# Computed work function and mean nearest-neighbour distance for a set of films with (100) faces

For 13 films with (100) faces, the work function and mean nearest-neighbour distance were calculated with LDA using GPAW 26.7.0, and the results are collected in the following table.

<table>
<tr><th>crystal</th><th>crystal structure</th><th>film</th><th>work function (eV)</th><th>mean nearest-neighbour distance (Å)</th></tr>
<tr><td>GePbTe2(100)</td><td>–</td><td>12 Å, Pb at the surface</td><td>5.46</td><td>2.93</td></tr>
<tr><td>InAu3(100)</td><td>Pmmn</td><td>9.4 Å</td><td>5.19</td><td>2.88</td></tr>
<tr><td>SrSi(100)</td><td>Cmcm</td><td>4.7 Å</td><td>2.84</td><td>2.70</td></tr>
<tr><td>TaNb2W3(100)</td><td>–</td><td>10 Å, Ta at the surface</td><td>4.27</td><td>2.67</td></tr>
<tr><td>Nb2W2Mo(100)</td><td>C2/m</td><td>12.9 Å</td><td>3.88</td><td>2.62</td></tr>
<tr><td>LaGa3Pd(100)</td><td>I-4m2</td><td>6.3 Å</td><td>3.89</td><td>2.60</td></tr>
<tr><td>TiMo(100)</td><td>Cmmm</td><td>10.9 Å</td><td>3.95</td><td>2.56</td></tr>
<tr><td>NaZn2Ga2(100)</td><td>I4/mmm</td><td>5.9 Å</td><td>3.77</td><td>2.55</td></tr>
<tr><td>HfTiSi3Ge(100)</td><td>C2</td><td>6.4 Å</td><td>4.36</td><td>2.54</td></tr>
<tr><td>NbAs2(100)</td><td>C2/m</td><td>4.0 Å</td><td>5.19</td><td>2.52</td></tr>
<tr><td>W3Si4Ge2(100)</td><td>–</td><td>12 Å, Si at the surface</td><td>4.90</td><td>2.51</td></tr>
<tr><td>PdSe2(100)</td><td>Pa-3</td><td>9.3 Å</td><td>4.98</td><td>2.44</td></tr>
<tr><td>Pt2SiGe(100)</td><td>Pmn2_1</td><td>5.4 Å</td><td>5.01</td><td>2.39</td></tr>
</table>

The work function and the mean nearest-neighbour distance do not appear to be related in any consistent way for these crystals.